# Density of states near the Fermi level and Fermi velocity of crystals of space group P3m1

Calculated values of density of states near the Fermi level and Fermi velocity for 6 crystals of space group P3m1 are collected in the table. The calculations used r2SCAN in Quantum ESPRESSO. All structures come from an earlier relaxation with PBEsol, a different method. The column of mean atomic mass follows from the formula alone.

```
crystal	mean atomic mass (u)	DOS within 0.2 eV of the Fermi level (states/eV per atom)	mean Fermi velocity (×10⁵ m/s)
TiVCN	31.2	0.4	3.1
TiNbCN	41.7	0.6	2.5
ZrVCN	42.0	0.4	3.6
MnMoH	50.6	0.7	2.9
TiTaCN	63.7	0.7	2.6
TaNbC	95.3	0.3	4.0
```

Crystals with a higher Fermi velocity mostly have a lower density of states near the Fermi level, though not without exceptions. Compare MnMoH with TiNbCN: MnMoH has the higher Fermi velocity, 2.9 ×10⁵ m/s against 2.5 ×10⁵ m/s, and still its density of states near the Fermi level (0.7 states/eV per atom) is higher than that of TiNbCN (0.6 states/eV per atom).

Replacing one element by the next heavier member of its group, as in TiVCN 3.1 ×10⁵ m/s, TiNbCN 2.5 ×10⁵ m/s, TiTaCN 2.6 ×10⁵ m/s, does not move the Fermi velocity steadily one way. The Fermi velocity is highest for TaNbC (4.0 ×10⁵ m/s) and lowest for TiNbCN (2.5 ×10⁵ m/s). On average, the Fermi velocity is 2.7 ×10⁵ m/s for the 3 crystals that contain titanium and 3.5 ×10⁵ m/s for the others.